**Results: longitudinal speed of sound, elastic constant C33 and elastic constant C13 for crystals of three elements**

I ran PBEsol+D3(BJ) calculations in SIESTA for 8 crystals of three elements and collected their longitudinal speed of sound, elastic constant C33 and elastic constant C13 in the table below.

```
crystal           longitudinal speed of sound (km/s)  C33 (GPa)  C13 (GPa)
AlInAs2 (P3m1)                                  4.76        135         37
Cd2HgTe3 (P3m1)                                 3.13         74         38
Cd2HgSe3 (P3m1)                                 3.44         84         49
LaAgF4 (R-3m)                                   4.22         71         53
Zn5Te2S3 (I-4m2)                                4.45         81         55
Al3P2N (P3m1)                                   8.06        237         61
ZnHgSe2 (P-4m2)                                 3.66         89         70
LuAl3O6 (R3)                                    7.54        310        105
```

I get the highest longitudinal speed of sound for Al3P2N, at 8.06 km/s, and the lowest longitudinal speed of sound for Cd2HgTe3, at 3.13 km/s. Sorting by longitudinal speed of sound roughly sorts by elastic constant C33 too, since higher longitudinal speeds of sound tend to come with higher elastic constants C33. LaAgF4 and Cd2HgSe3 go against this. LaAgF4 has the higher longitudinal speed of sound of the two, 4.22 km/s compared with 3.44 km/s, but its elastic constant C33, 71 GPa, is lower than the 84 GPa of Cd2HgSe3. I see the same break in the pattern for Zn5Te2S3 compared with ZnHgSe2. Zn5Te2S3 has a higher longitudinal speed of sound, 4.45 km/s to 3.66 km/s, while its elastic constant C33 (81 GPa) is lower than that of ZnHgSe2 (89 GPa). Among the entries, 3 crystals contain aluminium. Their mean longitudinal speed of sound is 6.79 km/s, while the others average 3.78 km/s.